Results for the distance to the site's neighbours, change in volume per atom and maximum gap near the Fermi level of point defects in crystals that contain sulfur

Using VASP and PBE+D3(BJ), we determined the distance to the site's neighbours, change in volume per atom and maximum gap near the Fermi level of 7 point defects in crystals that contain sulfur. The table summarizes these results.

```
crystal     crystal structure                      defect  mean distance to neighbours (Å)  change in volume (%)  max. gap near the Fermi level (eV)
ZrSnSe2S2                P3m1  Br-doped, cell of 24 atoms                            2.879                 2.178                               0.408
GeSn4Se5S5               P3m1                    6.67% Cl                            2.784                 0.777                               0.204
ZrHf3Se2S6                 Cm  Br-doped, cell of 24 atoms                            2.767                 0.370                               0.471
W2Mo2SeS7                  Cm  Cl-doped, cell of 24 atoms                            2.509                -0.107                               0.572
Al8Se7S                  P3m1  As-doped, cell of 64 atoms                            2.396                -0.287                               0.707
W2SeS3                 Pmn2_1  As-doped, cell of 24 atoms                            2.544                -0.879                               0.689
Sn4SeS7                    Pm                     14.3% P                            2.607                -5.184                               0.316
```

The calculations placed Br-doped ZrSnSe2S2 at the top of the range in distance to the site's neighbours, with 2.879 Å, and As-doped Al8Se7S at the bottom, with 2.396 Å. The distance to the site's neighbours tended to fall as the maximum gap near the Fermi level rose. Against this tendency, the maximum gap near the Fermi level of Br-doped ZrSnSe2S2 (0.408 eV) exceeded that of GeSn4Se5S5 with 6.67% Cl (0.204 eV), while the distance to the site's neighbours of Br-doped ZrSnSe2S2, at 2.879 Å, was larger than that of GeSn4Se5S5 with 6.67% Cl, at 2.784 Å. The 3 crystals that contain tin had a mean distance to the site's neighbours of 2.757 Å, compared with 2.554 Å for the others.